# Computed density, band gap, formation energy and volume per atom for crystals that contain indium

For 10 crystals that contain indium, the table lists the density, band gap, formation energy and volume per atom as computed with r2SCAN+D3(BJ). I ran all calculations in VASP 6.6.1.

```
crystal            density (g/cm³)  band gap (eV)  formation energy (eV/atom)  volume per atom (Å³)
In3SbTe6 (Pm)                 6.41          0.000                     -0.3245                 31.91
ScIn2AsP2 (P-6m2)             4.12          0.000                     -0.3820                 27.61
In2SbI (P6_3mc)               4.92          0.681                     -0.2336                 40.37
In2SeS (P-6m2)                5.04          1.003                     -0.6992                 28.04
GaInTeSe (P-3m1)              5.44          0.382                     -0.4722                 29.87
In4Se3S (Pm)                  5.25          0.918                     -0.6818                 28.80
In3Se2S (Cm)                  5.19          0.974                     -0.6874                 28.50
GaInTeSe2 (R3m)               6.15          0.000                     -0.4658                 25.39
GaIn3S4 (Pm)                  4.50          1.315                     -0.7482                 25.03
In2BiSbTe6 (Pm)               6.74          0.212                     -0.2898                 32.66
```

- As a rule, though not without exceptions, the crystals with a higher formation energy are also those whose volume per atom is larger.
- Compare ScIn2AsP2 and In4Se3S. The formation energy of ScIn2AsP2 is higher (-0.3820 eV/atom against -0.6818 eV/atom), but its volume per atom is smaller (27.61 Å³ against 28.80 Å³), contrary to the tendency.
- The tendency fails as well for GaInTeSe2 against In3Se2S: the formation energy is higher for GaInTeSe2 (-0.4658 eV/atom vs. -0.6874 eV/atom), but the volume per atom of GaInTeSe2 is smaller (25.39 Å³ vs. 28.50 Å³).